For 13 crystals of two elements, the Fermi velocity and degree of spin polarisation near the Fermi level were calculated with FLEUR at the PBE level and are given in the table.

```
crystal	structure	mean Fermi velocity (×10⁵ m/s)	degree of spin polarisation (%)
PrTl3	Cu3Au type	2.721	54
Co2Cu	I4/mmm	3.443	67
Co2Rh	CdI2 type	3.151	46
FeNi	CsCl type	2.465	81
Fe3Co	P4/mmm	3.325	7
FeGe	zinc blende	2.248	71
FeCu3	Cu3Au type	1.679	84
VPd3	Cu3Au type	2.216	88
AgRu	WC type	3.588	7
FeB	Cmcm	2.862	44
VAg3	Cu3Au type	3.381	34
DyBi	rock salt	0.282	97
HfMn	WC type	2.739	13
```

The degree of spin polarisation near the Fermi level and the Fermi velocity tend to change in opposite directions: crystals with a higher degree of spin polarisation near the Fermi level mostly have a lower Fermi velocity. Co2Cu has a higher degree of spin polarisation near the Fermi level than HfMn (67 % against 13 %), but its Fermi velocity is higher (3.443 ×10⁵ m/s against 2.739 ×10⁵ m/s).